We calculated the volume per atom and density of 6 crystals that contain tantalum. The calculations used SevenNet-0 and were run in SevenNet. The mean atomic mass is not a result of the calculations. It follows from the formula.

<table>
<tr><th>crystal</th><th>volume per atom (Å³)</th><th>density (g/cm³)</th><th>mean atomic mass (u)</th></tr>
<tr><td>Ta9Co2S6 (P-62m)</td><td>18.06</td><td>10.49</td><td>114.0</td></tr>
<tr><td>HfTaW (Imma)</td><td>19.35</td><td>15.54</td><td>181.1</td></tr>
<tr><td>TaAl3 (I4/mmm)</td><td>15.99</td><td>6.80</td><td>65.5</td></tr>
<tr><td>Ta3Nb2C5 (C2/m)</td><td>11.33</td><td>11.56</td><td>78.9</td></tr>
<tr><td>TaNbN2 (P-62m)</td><td>11.02</td><td>11.37</td><td>75.5</td></tr>
<tr><td>TaWSi4 (Cmmm)</td><td>14.39</td><td>9.18</td><td>79.5</td></tr>
</table>

At the top of the range in volume per atom is HfTaW, with 19.35 Å³. At the bottom is TaNbN2, with 11.02 Å³. In general, a larger volume per atom goes with a higher mean atomic mass. An exception to the trend: TaAl3 has a larger volume per atom than Ta3Nb2C5 (15.99 Å³ against 11.33 Å³), but a lower mean atomic mass (65.5 u against 78.9 u).